### Minimum direct gap, ionisation energy and electron affinity across a set of films with (0001) faces

We calculated the minimum direct gap, ionisation energy and electron affinity of 12 films with (0001) faces with LDA, running the calculations in Quantum ESPRESSO 7.5. The table gathers the results. The structures used here were relaxed beforehand with PBEsol, another method.

| crystal | crystal structure | film | minimum direct gap (eV) | ionisation energy (eV) | electron affinity (eV) |
|---|---|---|---|---|---|
| Al2O3(0001) | R-3c | 10.8 Å | 4.8 | 6.925 | 2.11 |
| YOF(0001) | R-3m | 18.8 Å | 4.7 | 6.713 | 2.10 |
| SiO2(0001) | P3_221 | 16.3 Å | 3.8 | 8.648 | 4.93 |
| MgTiO3(0001) | – | 9 Å, Mg at the surface | 3.6 | 6.330 | 2.73 |
| Ga2O3(0001) | R-3c | 6.7 Å | 3.2 | 7.507 | 4.41 |
| MgTi2SnO6(0001) | – | 9 Å, Sn at the surface | 3.0 | 6.061 | 3.23 |
| Si3N4(0001) | P6_3/m | 4.4 Å | 1.4 | 6.114 | 4.85 |
| Sb(0001) | R-3m | 3.7 Å | 0.9 | 5.310 | 4.42 |
| Ge3N4(0001) | – | 8 Å, N at the surface | 0.7 | 6.282 | 5.55 |
| Ge15Sb2N18(0001) | – | 8 Å, Sb at the surface | 0.7 | 5.354 | 4.65 |
| Ge(0001) | P6_3/mmc | 6.6 Å, H-capped | 0.6 | 4.744 | 4.14 |
| Na3Sb(0001) | P6_3/mmc | 4.7 Å | 0.5 | 2.954 | 2.42 |

Of all the crystals listed, Al2O3(0001) has the largest minimum direct gap and Na3Sb(0001) the smallest minimum direct gap, with 4.8 eV and 0.5 eV. As a rough rule, crystals with a higher ionisation energy also tend to have a larger minimum direct gap. Not every pair follows this rule. SiO2(0001) has a higher ionisation energy than Al2O3(0001) (8.648 eV against 6.925 eV), yet its minimum direct gap is smaller: 3.8 eV against 4.8 eV. Judging by ionisation energy alone, you might expect the trend to hold for Ga2O3(0001) and YOF(0001), since Ga2O3(0001) has the higher ionisation energy (7.507 eV against 6.713 eV). It does not hold here either: the minimum direct gap of Ga2O3(0001), 3.2 eV, is smaller than the 4.7 eV found for YOF(0001). Averaged over the 6 crystals that contain oxygen, the minimum direct gap is 3.9 eV, compared with 0.8 eV for the remaining crystals.